## The Poisson's ratio and lattice parameter a of crystals with the rock-salt structure

The table below lists the Poisson's ratio and lattice parameter a of 18 crystals with the rock-salt structure. All values were calculated with PBEsol in VASP.

```
crystal  Poisson's ratio  a (Å)
GdBi              0.2655   6.29
YSb               0.2639   6.12
LuTe              0.3700   5.95
MgTe              0.2301   5.91
YAs               0.2320   5.75
EuS               0.2084   5.71
PtSb              0.3892   5.47
ZrAs              0.2788   5.41
ZrP               0.2706   5.24
TiAs              0.2752   5.13
YN                0.1989   4.86
HgO               0.4640   4.85
LuN               0.1851   4.70
InN               0.2552   4.65
CoS               0.3835   4.59
ZrN               0.2554   4.55
VB                0.2463   4.25
SiC               0.1707   4.04
```

The Poisson's ratio runs from 0.1707 for SiC up to 0.4640 for HgO. For this set of crystals, there is no clear link between the Poisson's ratio and the lattice parameter a.